For 8 bromine-doped crystals that contain sulfur, we calculated substitution energy, change in volume per atom and density of states near the Fermi level with rVV10 as implemented in the unnamed plane-wave code, and the results are collected below.

```
crystal     crystal structure                      defect  substitution energy (eV)  change in volume (%)  DOS within 0.4 eV of the Fermi level (states/eV per atom)
NbWSeS3                    Cm  Br-doped, cell of 24 atoms                     -0.61                 -0.16                                                       0.42
VMoTe3S                  P3m1  Br-doped, cell of 24 atoms                     -1.04                 -1.12                                                       0.36
Zr3PtTe4S4                 Pm  Br-doped, cell of 24 atoms                     -0.07                  1.62                                                       0.27
Sn2TeSeS2                  Cm  Br-doped, cell of 24 atoms                     -0.64                  2.19                                                       0.33
PdS2                     Pbca  Br-doped, cell of 24 atoms                      0.75                  1.53                                                       0.26
TaPt3Se4S4               P3m1  Br-doped, cell of 36 atoms                     -0.17                  0.98                                                       0.25
TaS2                      R3m  Br-doped, cell of 24 atoms                     -0.12                  1.93                                                       0.45
TiS2                CdI2 type  Br-doped, cell of 27 atoms                     -0.39                  1.95                                                       0.44
```

For the change in volume per atom, the extremes are Br-doped Sn2TeSeS2 (2.19 %) and Br-doped VMoTe3S (-1.12 %). In this table, the density of states near the Fermi level and the change in volume per atom show no clear relation to each other.